# Calculated outward shift of the neighbours and maximum shift of a host atom of arsenic vacancies

For 13 arsenic vacancies, the outward shift of the neighbours and maximum shift of a host atom were calculated with PET-OMat-S using UPET 0.3.1, and the results are collected below.

| crystal | crystal structure | defect | mean outward shift of neighbours (Å) | max. shift of a host atom (Å) |
|---|---|---|---|---|
| GaInSbAs | P3m1 | As vacancy (next to 1 Ga and 3 In), cell of 31 atoms | -0.183 | 0.352 |
| Ga3AsP2 | P-4m2 | As vacancy, cell of 23 atoms | -0.176 | 0.621 |
| Al2Ga3As5 | Imm2 | As vacancy (site 1 of 3), cell of 29 atoms | -0.169 | 0.564 |
| AlAs | wurtzite | As vacancy, cell of 71 atoms | -0.163 | 0.169 |
| Ga3InAs4 | P-43m | As vacancy, cell of 31 atoms | -0.103 | 0.875 |
| Zn3CdAs8 | C222 | As vacancy (next to 2 As, 1 Cd and 1 Zn), cell of 23 atoms | -0.102 | 0.754 |
| AlInAsP | Pmm2 | As vacancy, cell of 31 atoms | -0.060 | 0.520 |
| AlIn2As3 | I-4m2 | As vacancy (next to 2 Al and 2 In), cell of 29 atoms | -0.052 | 0.555 |
| Ga5In2As7 | Cm | As vacancy (site 7 of 7), cell of 27 atoms | 0.015 | 0.575 |
| Al3InAs3N | Cm | As vacancy (site 1 of 2), cell of 31 atoms | 0.026 | 1.012 |
| Ca4In4SbAs3 | R3m | As vacancy, cell of 23 atoms | 0.261 | 0.450 |
| BaPd2As2 | I4/mmm | As vacancy, cell of 24 atoms | 0.459 | 0.580 |
| BeSnAs2 | I-42d | As vacancy, cell of 31 atoms | 0.474 | 0.477 |

Knowing the outward shift of the neighbours of a crystal here says little about its maximum shift of a host atom.